Exercise: density, band gap and mean nearest-neighbour distance for a set of crystals of four elements

Consider the following 10 crystals of four elements. Their density, band gap and mean nearest-neighbour distance were calculated using the unnamed plane-wave code at the HISS level, and the results are given in the table. We should add that the mean atomic mass comes from the formula of each crystal rather than from the calculations. Calculations of this kind do not show whether all of these crystals can be made, and some of them exist only on paper.

| crystal | density (g/cm³) | band gap (eV) | mean nearest-neighbour distance (Å) | mean atomic mass (u) |
|---|---|---|---|---|
| KLiNb2O6 (R3) | 4.379 | 4.8 | 1.9621 | 32.78 |
| ScZnCuSe3 (Cm) | 4.733 | 2.6 | 2.4641 | 68.47 |
| HfTi2AlN (Cmcm) | 7.220 | 0.0 | 2.2410 | 63.04 |
| Ba6AlGaO10 (I-42m) | 5.945 | 0.0 | 2.1900 | 60.04 |
| ZnInAsTe (R3m) | 5.629 | 1.3 | 2.5373 | 95.68 |
| KNaMnCl6 (P312) | 2.107 | 2.9 | 2.4311 | 36.64 |
| KLiMnCl6 (P312) | 2.184 | 2.8 | 2.3992 | 34.85 |
| Ga2TeSeS (Cc) | 4.599 | 3.2 | 2.3708 | 75.62 |
| AlGaIn2Te4 (I-42m) | 5.645 | 0.3 | 2.8155 | 104.59 |
| Sc2FeGe2Sn4 (I4/mmm) | 6.811 | 0.0 | 2.6400 | 85.10 |

Looking down the density column, the values run from 2.107 g/cm³ for KNaMnCl6 up to 7.220 g/cm³ for HfTi2AlN. Crystals with a larger band gap tend, on the whole, to have a lower density.

This does not hold for every pair. Although the band gap of KLiNb2O6 (4.8 eV) is larger than that of KNaMnCl6 (2.9 eV), the density of KLiNb2O6 is higher: 4.379 g/cm³ against 2.107 g/cm³. A further case runs against the trend. For Ga2TeSeS the band gap is 3.2 eV and for KLiMnCl6 it is 2.8 eV, so Ga2TeSeS has the larger band gap. Even so, the density of Ga2TeSeS, 4.599 g/cm³, is higher than the 2.184 g/cm³ of KLiMnCl6. The 3 crystals that contain potassium have a mean density of 2.890 g/cm³, while the others average 5.797 g/cm³.